# Crystals that contain aluminium: elastic constant C11, heat capacity at 300 K and minimum direct gap

This table holds calculated elastic constant C11, heat capacity at 300 K and minimum direct gap for 7 crystals that contain aluminium. The method was PBEsol, and the program Quantum ESPRESSO.

```
crystal  structure  C11 (GPa)  isobaric heat capacity at 300 K (J/(K·mol of atoms))  minimum direct gap (eV)
ScAl2N3       P3m1        308                                                 16.70                      3.0
AlAgTe2      I-42d         67                                                 23.65                      1.1
Al2AsP       P-4m2        145                                                 21.41                      1.3
Al2Os       I4/mmm        345                                                 21.70                      1.2
AlIn2P3      I-4m2        129                                                 22.06                      1.2
GaAlN2      P4/mmm        544                                                 18.62                      2.2
Al4P3N       P-43m        155                                                 19.84                      0.5
```

The data indicate that a lower heat capacity at 300 K is usually found alongside a higher elastic constant C11. Al2Os and Al4P3N do not follow the tendency. The elastic constant C11 is 345 GPa for Al2Os and 155 GPa for Al4P3N, so higher for Al2Os, while the heat capacity at 300 K of Al2Os (21.70 J/(K·mol of atoms)) is higher than that of Al4P3N (19.84 J/(K·mol of atoms)).